# Computed band gap, formation energy and volume per atom for crystals that contain oxygen

Calculated values of the band gap, formation energy and volume per atom are reported for 7 crystals that contain oxygen. Quantum ESPRESSO was used throughout, with PBEsol as the method.

| crystal | structure | band gap (eV) | formation energy (eV/atom) | volume per atom (Å³) |
|---|---|---|---|---|
| NiO | P4_2/mmc | 0.000 | −0.9106 | 9.60 |
| IrW2MoO8 | Cmm2 | 0.000 | −1.6885 | 10.96 |
| TaNbV2O8 | C222 | 0.000 | −2.5806 | 11.97 |
| Sr2ZrNbO6 | Fm-3m | 0.000 | −3.1172 | 13.48 |
| W2MoO9 | P-3m1 | 0.318 | −2.0813 | 13.63 |
| BaGeO3 | P2_12_12_1 | 3.663 | −2.3326 | 16.79 |
| Sr2Cl2O | Cmmm | 3.400 | −2.5349 | 23.22 |

A tendency for the volume per atom to be larger in crystals whose band gap is larger can be seen in the table. An exception is found for BaGeO3 and Sr2Cl2O. The band gap of BaGeO3 is larger (3.663 eV against 3.400 eV), yet its volume per atom is smaller (16.79 Å³ against 23.22 Å³).

As is common for PBEsol, the calculated band gaps tend to be smaller than the measured ones. Calculations of this kind do not establish whether all of these crystals can be made, and some of them exist only on paper.